Using VASP 6.6.1 at the r2SCAN level, we calculated the formation energy, c-axis phonon-limited electron mobility at 300 K and volume per atom of 8 crystals that contain barium. The table summarizes the results. The mobility also draws on other calculations: HSE06 bands from VASP, and GGA electron–phonon couplings from Quantum ESPRESSO. Mean atomic masses follow from the composition and are not outputs of the calculations.

```json
[
  {"crystal": "Ba2AuN", "structure": "R3m", "formation energy (eV/atom)": -0.7097, "c-axis phonon-limited electron mobility at 300 K (cm²/(V s))": 74.3, "volume per atom (Å³)": 28.07, "mean atomic mass (u)": 121.41},
  {"crystal": "BaSbH", "structure": "R3m", "formation energy (eV/atom)": -0.7495, "c-axis phonon-limited electron mobility at 300 K (cm²/(V s))": 68.5, "volume per atom (Å³)": 30.80, "mean atomic mass (u)": 86.70},
  {"crystal": "BaMg2Sb2", "structure": "P-3m1", "formation energy (eV/atom)": -0.9463, "c-axis phonon-limited electron mobility at 300 K (cm²/(V s))": 35.1, "volume per atom (Å³)": 32.72, "mean atomic mass (u)": 85.89},
  {"crystal": "BaTaNO2", "structure": "P4mm", "formation energy (eV/atom)": -2.6469, "c-axis phonon-limited electron mobility at 300 K (cm²/(V s))": 10.7, "volume per atom (Å³)": 14.29, "mean atomic mass (u)": 72.86},
  {"crystal": "BaAsH", "structure": "R3m", "formation energy (eV/atom)": -0.9097, "c-axis phonon-limited electron mobility at 300 K (cm²/(V s))": 51.0, "volume per atom (Å³)": 26.35, "mean atomic mass (u)": 71.09},
  {"crystal": "BaMg2As2", "structure": "P-3m1", "formation energy (eV/atom)": -1.1430, "c-axis phonon-limited electron mobility at 300 K (cm²/(V s))": 32.7, "volume per atom (Å³)": 27.13, "mean atomic mass (u)": 67.16},
  {"crystal": "BaPH", "structure": "R3m", "formation energy (eV/atom)": -0.9132, "c-axis phonon-limited electron mobility at 300 K (cm²/(V s))": 47.7, "volume per atom (Å³)": 24.82, "mean atomic mass (u)": 56.44},
  {"crystal": "BaMg2P2", "structure": "P-3m1", "formation energy (eV/atom)": -1.1101, "c-axis phonon-limited electron mobility at 300 K (cm²/(V s))": 36.0, "volume per atom (Å³)": 25.21, "mean atomic mass (u)": 49.58}
]
```

Ba2AuN has the highest c-axis phonon-limited electron mobility at 300 K in the table at 74.3 cm²/(V s), while BaTaNO2 has the lowest at 10.7 cm²/(V s). A higher formation energy mostly goes with a higher c-axis phonon-limited electron mobility at 300 K. The trend does not hold for BaMg2Sb2 and BaMg2P2. Although the formation energy of BaMg2Sb2 is higher (-0.9463 eV/atom versus -1.1101 eV/atom), its c-axis phonon-limited electron mobility at 300 K, 35.1 cm²/(V s), is lower than that of BaMg2P2, 36.0 cm²/(V s). Going down the group for the varied element, the c-axis phonon-limited electron mobility at 300 K increases at every step (BaPH 47.7 cm²/(V s), BaAsH 51.0 cm²/(V s), BaSbH 68.5 cm²/(V s)). The 3 crystals that contain hydrogen have a mean c-axis phonon-limited electron mobility at 300 K of 55.7 cm²/(V s), the others one of 37.8 cm²/(V s).